## Calculated band gap and effective electron mass of crystals that contain magnesium

Here we consider 13 crystals that contain magnesium and report their band gap and effective electron mass, which were calculated at the LAK level with VASP. The geometries were taken from an earlier relaxation with PBEsol. Note that the mean atomic mass is determined by the composition, not by the calculations.

```
crystal       structure  mean atomic mass (u)  band gap (eV)  electron mass (mₑ)
MgHg2S3          Pmn2_1                 86.94          0.894               0.150
Mg2Cd2Te2SeS       Pmm2                 79.96          1.906               0.205
CaMgTe2            P3m1                 79.90          3.058               0.242
Mg4Te2SeS          Pmm2                 57.93          2.625               0.294
MgHfO3             Cmce                 50.16          4.018               0.602
Mg2ZnCd3O6           Cm                 45.60          1.262               0.234
Mg2HfSnO6            R3                 44.18          4.419               0.427
Mg2HfTiO6        P4/mmm                 37.10          1.933               0.325
MgZn2O3            Imm2                 33.84          2.196               0.279
Mg2GeSnO6            R3                 33.59          4.224               0.336
Mg2SiSnO6            R3                 29.14          4.640               0.393
MgGeO3             Pnma                 28.99          4.055               0.399
MgSc2O4          I4/mmm                 25.46          3.049               0.837
```

Crystals with a larger effective electron mass tend to have a larger band gap as well. Not every pair follows this pattern. Although MgSc2O4 has a larger effective electron mass than Mg2GeSnO6, 0.837 mₑ versus 0.336 mₑ, its band gap of 3.049 eV is smaller than that of Mg2GeSnO6, which is 4.224 eV. Another exception is found in MgHfO3 and Mg2SiSnO6. Here MgHfO3 has the larger effective electron mass, 0.602 mₑ against 0.393 mₑ for Mg2SiSnO6, while its band gap of 4.018 eV is smaller than that of Mg2SiSnO6, which is 4.640 eV.